Densities of states near the Fermi level of crystals that contain niobium

I calculated the densities of states near the Fermi level of 13 crystals that contain niobium with r2SCAN in VASP, and the table below lists the results. The mean atomic mass is fixed by the formula, so it is not part of the calculated results.

| crystal | mean atomic mass (u) | DOS within 0.2 eV of the Fermi level (states/eV per atom) |
|---|---|---|
| KSrNbSbO6 (F-43m) | 43.7 | 0.1 |
| TiNb2N3 (P-3m1) | 45.9 | 0.4 |
| Nb4AlN5 (C2/m) | 46.9 | 0.3 |
| SrCaHfNbO6 (F-43m) | 49.5 | 0.2 |
| TiTaNb2C4 (P4mm) | 57.8 | 0.3 |
| Nb4As3P (Cm) | 78.4 | 0.1 |
| NbW2CN2 (P-6m2) | 83.4 | 0.3 |
| TaNbP2 (P3m1) | 84.0 | 0.5 |
| Ta2NbWC4 (P-6m2) | 85.8 | 0.6 |
| Nb3Ag (P2/m) | 96.6 | 0.8 |
| NbAg7 (Im-3m) | 106.0 | 1.6 |
| Nb3Al2W3 (Pmm2) | 110.5 | 0.8 |
| NbW3 (Cmmm) | 161.1 | 0.4 |

I see a tendency for the density of states near the Fermi level to be higher where the mean atomic mass is higher. One exception is Nb4As3P: its mean atomic mass is higher than that of TiNb2N3 (78.4 u against 45.9 u), yet its density of states near the Fermi level is lower (0.1 states/eV per atom against 0.4 states/eV per atom).